The outward shift of the neighbours and defect formation energy given here for 7 aluminium vacancies in crystals that contain germanium are calculated values (MACE-MPA-0, MACE).

| crystal | crystal structure | defect | mean outward shift of neighbours (Å) | defect formation energy (eV) |
|---|---|---|---|---|
| Al4GeO8 | C2/m | Al vacancy (4-fold site), cell of 25 atoms | 0.174 | 11.836 |
| Ti4AlGeC2 | P-6m2 | Al vacancy, cell of 31 atoms | 0.001 | 2.428 |
| MnAlGe | P4/nmm | Al vacancy, cell of 23 atoms | −0.020 | 1.720 |
| Sr2Al2GaGe | Pmm2 | Al vacancy (next to 2 Ga and 1 Ge), cell of 23 atoms | −0.032 | 1.112 |
| BaSrAl7Ge | P4mm | Al vacancy (site 4 of 5), cell of 29 atoms | −0.137 | 0.868 |
| Na3AlGeSe | Ima2 | Al vacancy, cell of 23 atoms | −0.114 | 0.554 |
| LaAlGe | P-6m2 | Al vacancy, cell of 23 atoms | −0.130 | 0.441 |

In general, the defect formation energy is higher where the outward shift of the neighbours is larger. The Al vacancy in Na3AlGeSe and the Al vacancy in BaSrAl7Ge do not follow this trend. The Al vacancy in Na3AlGeSe has the larger outward shift of the neighbours (−0.114 Å against −0.137 Å), but its defect formation energy is lower (0.554 eV against 0.868 eV). The defect formation energy ranges from 0.441 eV for the Al vacancy in LaAlGe to 11.836 eV for the Al vacancy in Al4GeO8.

Energies are reported for neutral defects, with atoms added or removed relative to the pure elements.